This table collects calculated pair interaction energy and maximum gap near the Fermi level for 6 point defects in crystals that contain selenium, obtained with PBEsol in the unnamed plane-wave code.

| crystal | crystal structure | defect | pair interaction energy, negative for attraction (eV) | max. gap near the Fermi level (eV) |
|---|---|---|---|---|
| MgSe | zinc blende | middle pair of Mn dopants, cell of 54 atoms | −0.004 | 1.9 |
| ZnSe | wurtzite | far pair of Ag dopants, cell of 36 atoms | −0.105 | 1.1 |
| In2SeS2 | I4_1md | close pair of Po dopants, cell of 40 atoms | 0.366 | 1.0 |
| Zn2Cd2SeS3 | R3m | close pair of Mg dopants, cell of 48 atoms | 0.016 | 0.6 |
| InAg2BSe4 | I-4 | close pair of P dopants, cell of 32 atoms | 0.018 | 0.5 |
| CdSe | wurtzite | middle pair of Sn dopants, cell of 36 atoms | −0.487 | 0.3 |

Among these crystals, the pair interaction energy is highest for In2SeS2 (close pair of Po dopants) (0.366 eV) and lowest for CdSe (middle pair of Sn dopants) (−0.487 eV). No clear trend links the maximum gap near the Fermi level to the pair interaction energy here.